## Crystals that contain lithium: calculated formation energy, minimum direct gap and effective electron mass

The formation energy, minimum direct gap and effective electron mass given here for 8 crystals that contain lithium were obtained by calculation, with HSE06 as the method and VASP as the code.

| crystal | formation energy (eV/atom) | minimum direct gap (eV) | electron mass (mₑ) |
|---|---|---|---|
| LiInCd2Se4 (I-42m) | -0.8863 | 2.10 | 0.169 |
| Li2HgSiSe4 (I-42m) | -0.8397 | 2.33 | 0.190 |
| KLiZnTe2 (I-4m2) | -0.9884 | 2.44 | 0.190 |
| Li2Ga2TeO3 (C2) | -1.6709 | 3.02 | 0.350 |
| Li2InBS4 (I-4) | -0.9431 | 4.18 | 0.420 |
| Li8TiSnO8 (Amm2) | -2.2320 | 5.29 | 0.724 |
| LiScO2 (R-3m) | -3.0170 | 5.42 | 0.581 |
| Li3PO4 (I-42m) | -2.5405 | 8.59 | 0.610 |

Comparing the columns shows that a larger effective electron mass mostly accompanies a larger minimum direct gap, even if the pattern has exceptions. Not every pair fits the tendency. The minimum direct gap of LiScO2 (5.42 eV) is larger than that of Li8TiSnO8 (5.29 eV), but the effective electron mass of LiScO2, 0.581 mₑ, is smaller than the 0.724 mₑ found for Li8TiSnO8. A mean minimum direct gap of 5.58 eV is found for the 4 crystals that contain oxygen, and one of 2.76 eV for the remaining crystals. Of the crystals in the table, Li3PO4 has the largest minimum direct gap, at 8.59 eV, and LiInCd2Se4 the smallest minimum direct gap, at 2.10 eV.